### Data on maximum zone-centre phonon frequency without LO shift, effective electron mass and minimum optical phonon frequency for crystals of space group R3m

The table lists maximum zone-centre phonon frequency without LO shift, effective electron mass and minimum optical phonon frequency for 7 crystals of space group R3m, calculated with r2SCAN+D3(BJ) in GPAW.

```
crystal  max. phonon at Γ, no LO shift (cm⁻¹)  electron mass (mₑ)  min. optical phonon at Γ (cm⁻¹)
Al2AsP                                 428.29                0.32                             94.8
In2SeS                                 269.97                0.14                             44.2
MoTeS                                  414.92                0.62                            164.9
Al2SeS                                 481.88                0.50                             79.5
Ga2SeS                                 349.09                0.40                             67.2
Ga2CS                                  663.60                0.33                            104.1
GaInSe2                                274.93                0.13                             49.2
```

Where the maximum zone-centre phonon frequency without LO shift is higher, the minimum optical phonon frequency is mostly higher as well. An exception is Al2SeS: its maximum zone-centre phonon frequency without LO shift is higher than that of MoTeS (481.88 cm⁻¹ against 414.92 cm⁻¹), but its minimum optical phonon frequency is lower (79.5 cm⁻¹ against 164.9 cm⁻¹). Mean maximum zone-centre phonon frequency without LO shift: 343.97 cm⁻¹ for the 4 crystals that contain selenium, 502.27 cm⁻¹ for the rest.